### Computed band gaps for a set of crystals of space group Pm

The table below lists the band gaps of 13 crystals of space group Pm, calculated with HSE06 in the unnamed code. The geometries were taken from an earlier relaxation with rVV10. The column for mean atomic mass is derived from the chemical formulae rather than from the calculations.

| crystal | mean atomic mass (u) | band gap (eV) |
|---|---|---|
| Sn4TeSeS2 | 93.2 | 0.8 |
| Cr3WO12 | 33.2 | 2.3 |
| GePb3Se4 | 126.3 | 0.5 |
| SnPb3TeSe3 | 138.1 | 0.6 |
| CrMo3O12 | 33.2 | 2.3 |
| Pb4S3O | 117.6 | 0.6 |
| Pb4SO3 | 113.6 | 2.1 |
| WMoO6 | 47.0 | 2.6 |
| Ge4TeSeS2 | 70.2 | 1.2 |
| Pb4TeSeS2 | 137.4 | 0.7 |
| Ge3SnTeSe3 | 87.6 | 1.1 |
| WMo3O12 | 41.5 | 2.6 |
| CrMoO6 | 30.5 | 2.4 |

Moving down the group for the element that varies gives Ge4TeSeS2 1.2 eV, Sn4TeSeS2 0.8 eV, Pb4TeSeS2 0.7 eV, with a decrease in band gap at every step. Crystals with a higher mean atomic mass tend to have a smaller band gap, although the trend is not without exceptions. An exception is WMoO6. Its mean atomic mass (47.0 u) is higher than that of Cr3WO12 (33.2 u), yet its band gap, 2.6 eV, is larger than the 2.3 eV of Cr3WO12. The 4 crystals that contain molybdenum have a mean band gap of 2.5 eV, compared with 1.1 eV for the remaining ones.